Below are PBE values of volume per atom, Young's modulus and transverse speed of sound for 9 crystals that contain copper, all calculated with VASP.

\begin{tabular}{lrrr}
\hline
crystal & volume per atom (Å³) & Young's modulus (GPa) & transverse speed of sound (km/s) \\
\hline
LiCuHgI4 (P222) & 36.7 & 16.70 & 1.1 \\
CuCl (wurtzite) & 20.0 & 29.89 & 1.6 \\
CuI (wurtzite) & 28.1 & 39.76 & 1.6 \\
AlCuAsBr (I2\_12\_12\_1) & 25.8 & 34.57 & 1.8 \\
CuIr (P4/mmm) & 13.4 & 196.10 & 2.1 \\
Li3Cu (Cu3Au type) & 15.3 & 31.41 & 2.3 \\
MnCu3 (Cu3Au type) & 12.7 & 126.79 & 2.4 \\
AlNiCu2 (P3m1) & 12.4 & 143.10 & 2.8 \\
CeCuGeH (P-3m1) & 15.7 & 149.73 & 2.9 \\
\hline
\end{tabular}

The highest Young's modulus in the table belongs to CuIr (196.10 GPa), the lowest Young's modulus to LiCuHgI4 (16.70 GPa). Across the table, a higher transverse speed of sound and a higher Young's modulus generally occur together. Exceptions exist. One is Li3Cu, whose transverse speed of sound of 2.3 km/s is higher than the 1.6 km/s of CuI, while its Young's modulus of 31.41 GPa is lower than the 39.76 GPa of CuI.